Maximum atomic spin moment and gap between filled and empty levels for a set of point defects in crystals that contain fluorine

We calculate the maximum atomic spin moment and gap between filled and empty levels of 10 point defects in crystals that contain fluorine. We use PBEsol and run the calculations in Quantum ESPRESSO. The table below shows the results.

| crystal | crystal structure | defect | max. spin moment of an atom (μB) | gap between filled and empty levels (eV) |
|---|---|---|---|---|
| CsRbNiF6 | F-43m | Ba-doped, cell of 36 atoms | 0.2 | 0.00 |
| NaPF6 | R-3 | Na vacancy, cell of 31 atoms | 0.1 | 0.00 |
| LiMnF3 | R-3 | Ni-doped, cell of 40 atoms | 4.1 | 0.00 |
| CsCdF3 | cubic perovskite | 16.7% O | 0.8 | 0.00 |
| CrF2 | P2_1/c | 12.5% O, −1.2% biaxial strain in the (100) plane | 2.9 | 0.07 |
| BaSrLi2F6 | P4/mmm | 12.5% Cd | 0.1 | 0.37 |
| MnNi3F8 | P2/m | F vacancy (site 4 of 4), cell of 23 atoms | 4.0 | 0.40 |
| SrF2 | fluorite | Ag-doped, cell of 24 atoms | 0.5 | 0.61 |
| CsBe2BO3F2 | R32 | F vacancy, cell of 35 atoms | 0.1 | 0.62 |
| NaF | rock salt | F interstitial, cell of 33 atoms | 0.4 | 1.38 |

The maximum atomic spin moment neither rises nor falls in any clear way with the gap between filled and empty levels here.